## Crystals that contain oxygen: Debye temperature and density

The table lists the Debye temperature and density of 9 crystals that contain oxygen, which we calculate with MACE-MPA-0 in MACE. Some of these crystals exist only on paper, and calculations like these do not reveal whether every one of them can be made.

<table>
<tr><th>crystal</th><th>elastic Debye temperature (K)</th><th>density (g/cm³)</th></tr>
<tr><td>ZrHf3O8 (I-42d)</td><td>335</td><td>7.2</td></tr>
<tr><td>Ba3HfNb2O9 (P4/mmm)</td><td>454</td><td>7.0</td></tr>
<tr><td>BaSrZnTeO6 (F-43m)</td><td>397</td><td>6.2</td></tr>
<tr><td>La2TeSO2 (Aem2)</td><td>270</td><td>6.0</td></tr>
<tr><td>GaBiO4 (P3_121)</td><td>122</td><td>5.8</td></tr>
<tr><td>MgZrHfO5 (Amm2)</td><td>443</td><td>5.6</td></tr>
<tr><td>ZrHfAl4O10 (Amm2)</td><td>554</td><td>4.9</td></tr>
<tr><td>HfMoO5 (Pmc2_1)</td><td>220</td><td>4.6</td></tr>
<tr><td>TiCO4 (F-43m)</td><td>467</td><td>2.1</td></tr>
</table>

We find no clear link between the Debye temperature and the density in this set. ZrHfAl4O10 shows the highest Debye temperature in the table (554 K), while GaBiO4 shows the lowest (122 K).